### Minimum direct gap and ionisation energy across films with (0001) faces

The table lists the minimum direct gap and ionisation energy of 10 films with (0001) faces, all calculated with HSE06@PBE in GPAW. The crystal structures had been relaxed with PBE before these calculations.

```
crystal         crystal structure                     film  minimum direct gap (eV)  ionisation energy (eV)
Rh2O3(0001)                  R-3c                    9.3 Å                    1.730                    6.02
AlN(0001)                P6_3/mmc                   14.6 Å                    4.372                    6.00
SnO2(0001)                 P3_121                    8.5 Å                    3.367                    8.94
SrCdPbP2(0001)                  –  15 Å, Pb at the surface                    0.827                    3.79
YGa3O6(0001)                    –    9 Å, Y at the surface                    3.116                    3.91
Y2O3(0001)                  P-3m1                   17.7 Å                    5.777                    7.51
Mg3Zn2O5(0001)                  –  11 Å, Zn at the surface                    3.799                    7.20
Si(0001)                 P6_3/mmc          9.5 Å, H-capped                    2.078                    4.96
SiO2(0001)                 P3_221                   11.0 Å                    5.585                    9.76
CaMg2Sb2(0001)              P-3m1                   22.7 Å                    2.257                    4.24
```

At the top of the minimum direct gap range stands Y2O3(0001) with 5.777 eV. At the bottom stands SrCdPbP2(0001) with 0.827 eV. As the ionisation energy grows, the minimum direct gap tends to grow with it, though not in every case.

Compare Rh2O3(0001) and YGa3O6(0001): the ionisation energy is 6.02 eV for Rh2O3(0001) and 3.91 eV for YGa3O6(0001), while the minimum direct gap is 1.730 eV and 3.116 eV. Against the tendency, the minimum direct gap of Rh2O3(0001) is smaller. Averaged over the 6 crystals that contain oxygen, the minimum direct gap is 3.896 eV. The remaining crystals average 2.383 eV. With ionisation energies of 6.02 eV and 6.00 eV, Rh2O3(0001) and AlN(0001) are close in ionisation energy. Their minimum direct gaps differ clearly, at 1.730 eV and 4.372 eV.